**Summary of bulk modulus and effective hole mass for crystals of three elements**

Using GPAW with LDA, we calculated the bulk modulus and effective hole mass of 8 crystals of three elements. The table summarizes the values.

```
crystal       structure  bulk modulus (GPa)  hole mass (mₑ)
Na2Mg3Te4         P-43m                29.7             0.5
Ga2TeSe          P6_3mc                30.3             0.1
Li9BiSb2           Immm                35.8             0.3
ScAlSe3            P3m1                40.8             0.4
Mg3Te2Se           P3m1                42.0             0.4
Li2HF              C2/m                59.6             1.4
TiRhAs     half-Heusler               183.7             0.6
TiSi2C3           I-4m2               208.9             0.7
```

In most cases, a higher bulk modulus goes together with a larger effective hole mass. Comparing Li9BiSb2 with Na2Mg3Te4 shows an exception. The bulk modulus of Li9BiSb2 is higher (35.8 GPa against 29.7 GPa), while its effective hole mass is smaller (0.3 mₑ against 0.5 mₑ). Of the crystals in the table, TiSi2C3 has the highest bulk modulus, at 208.9 GPa, and Na2Mg3Te4 has the lowest, at 29.7 GPa. The 3 crystals that contain tellurium have a mean bulk modulus of 34.0 GPa. For the others, the mean is 105.8 GPa.